The Poisson's ratio and maximum zone-centre phonon frequency without LO shift of 18 crystals that contain zinc fill the table below. None of these numbers is measured. UPET computes them all with PET-MAD-S 1.6.

<table>
<tr><th>crystal</th><th>Poisson's ratio</th><th>max. phonon at Γ, no LO shift (cm⁻¹)</th></tr>
<tr><td>ZnHgSeS (R3m)</td><td>0.3417</td><td>289</td></tr>
<tr><td>Li2ZnAl (Heusler)</td><td>0.2660</td><td>412</td></tr>
<tr><td>ZnRuP2 (R3m)</td><td>0.4667</td><td>428</td></tr>
<tr><td>Zn4HgS5 (R3m)</td><td>0.3236</td><td>335</td></tr>
<tr><td>Zn3Cd2SeS4 (I-4m2)</td><td>0.3430</td><td>314</td></tr>
<tr><td>Zn5HgTe5S (P3m1)</td><td>0.3010</td><td>303</td></tr>
<tr><td>ZnGaAuSe3 (Cm)</td><td>0.3322</td><td>257</td></tr>
<tr><td>ZnAg (CsCl type)</td><td>0.3943</td><td>153</td></tr>
<tr><td>CsZnF3 (cubic perovskite)</td><td>0.2980</td><td>292</td></tr>
<tr><td>Ca2ZnAg (Amm2)</td><td>0.3070</td><td>174</td></tr>
<tr><td>Sr2ZnH6 (I4/mmm)</td><td>0.2306</td><td>1432</td></tr>
<tr><td>ZnSnAsP (I2_12_12_1)</td><td>0.2580</td><td>320</td></tr>
<tr><td>ZnCd3Te4 (Pm)</td><td>0.3420</td><td>171</td></tr>
<tr><td>Na6ZnCd2 (C2/m)</td><td>0.3087</td><td>195</td></tr>
<tr><td>ZnHg2SeS2 (Cm)</td><td>0.3522</td><td>298</td></tr>
<tr><td>Zn6Te5Se (Cm)</td><td>0.2844</td><td>200</td></tr>
<tr><td>YZn (CsCl type)</td><td>0.2761</td><td>142</td></tr>
<tr><td>ZnO (wurtzite)</td><td>0.3732</td><td>545</td></tr>
</table>

In these crystals, the maximum zone-centre phonon frequency without LO shift does not follow the Poisson's ratio in any clear way. The highest maximum zone-centre phonon frequency without LO shift belongs to Sr2ZnH6 (1432 cm⁻¹) and the lowest to YZn (142 cm⁻¹).